**Table of mean nearest-neighbour distance and density for crystals of space group P4_32_12**

This table contains calculated mean nearest-neighbour distance and density for 8 crystals of space group P4_32_12. Method: PET-MAD-S 1.6. Code: UPET 0.3.1. Unlike the other columns, the mean atomic mass requires no calculation beyond the formula.

```
crystal,mean nearest-neighbour distance (Å),mean atomic mass (u),density (g/cm³)
TeO2,1.8941,53,5.9
TeS2,2.4081,64,3.9
Ag2S,2.5385,83,6.7
Ba3Ge2,3.0842,111,5.4
ZnP2,2.2323,42,3.6
Si,2.3672,28,2.5
CdP2,2.2897,58,4.1
TeSe2,2.5806,95,5.1
```

The mean nearest-neighbour distance is largest for Ba3Ge2 and smallest for TeO2, at 3.0842 Å and 1.8941 Å respectively. A larger mean nearest-neighbour distance mostly goes with a higher mean atomic mass in these crystals. Counter to this, Si combines a larger mean nearest-neighbour distance than TeO2 (2.3672 Å against 1.8941 Å) with a lower mean atomic mass (28 u against 53 u). The mean nearest-neighbour distance of TeS2, 2.4081 Å, is close to that of Si, 2.3672 Å. Their mean atomic mass differs markedly, 64 u against 28 u.